The following table holds band gaps of 10 crystals that contain germanium, as computed with HSE06 in VASP. The structures come from an earlier relaxation with r2SCAN, a different method from the one used here. Unlike the other columns, the mean atomic mass is read off the formula rather than computed.

```
crystal     structure  mean atomic mass (u)  band gap (eV)
TiPtSiGe       Pmn2_1                  85.9           0.00
MgGeO3            R-3                  29.0           5.95
Au2GeTe3         Imm2                 141.6           0.00
MgAg2GeSe4       Ama2                  78.6           0.00
SiGe2            P3m1                  57.8           1.08
Cu2Ge            Pnma                  66.6           0.00
Ge2Sb2Te5          Cm                 114.1           0.00
ZrTi2GeO8          Cm                  32.3           4.07
GeSn3O8          Cmmm                  46.4           2.87
SiGe           P6_3mc                  50.4           1.10
```

We split the table: 3 crystals contain oxygen and average 4.30 eV for the band gap, the remaining ones 0.31 eV. We see a general tendency for a larger band gap to go with a lower mean atomic mass.